# Band gaps for a set of crystals of space group R-3

The table below lists the band gaps of 17 crystals of space group R-3, calculated with r2SCAN in GPAW. The mean atomic mass is given by the formula alone, so it is not a calculated result.

| crystal | band gap (eV) | mean atomic mass (u) |
|---|---|---|
| La3Pt2 | 0.00 | 161.38 |
| Sb | 0.00 | 121.76 |
| Ba2BiSbO6 | 2.33 | 70.14 |
| La2MgWO6 | 0.32 | 58.20 |
| CsBiF6 | 3.95 | 56.98 |
| In2O3 | 1.78 | 55.53 |
| Ti3Ni4 | 0.00 | 54.05 |
| NaAuC2N2 | 1.72 | 45.33 |
| CsAsF6 | 6.64 | 40.23 |
| Ti3NiS6 | 0.00 | 39.47 |
| MgSnO3 | 3.54 | 38.20 |
| Mg3WO6 | 3.78 | 35.27 |
| SiGe3O8 | 2.37 | 31.16 |
| Si | 0.00 | 28.09 |
| Si3C | 0.00 | 24.07 |
| Al6MoO12 | 2.71 | 23.68 |
| C | 3.70 | 12.01 |

With mean atomic masses of 24.07 u and 23.68 u, Si3C and Al6MoO12 hardly differ in this respect. In band gap, though, they are clearly apart: 0.00 eV for Si3C and 2.71 eV for Al6MoO12. Comparing the mean atomic mass with the band gap, there is no clear relation between them for this set of crystals.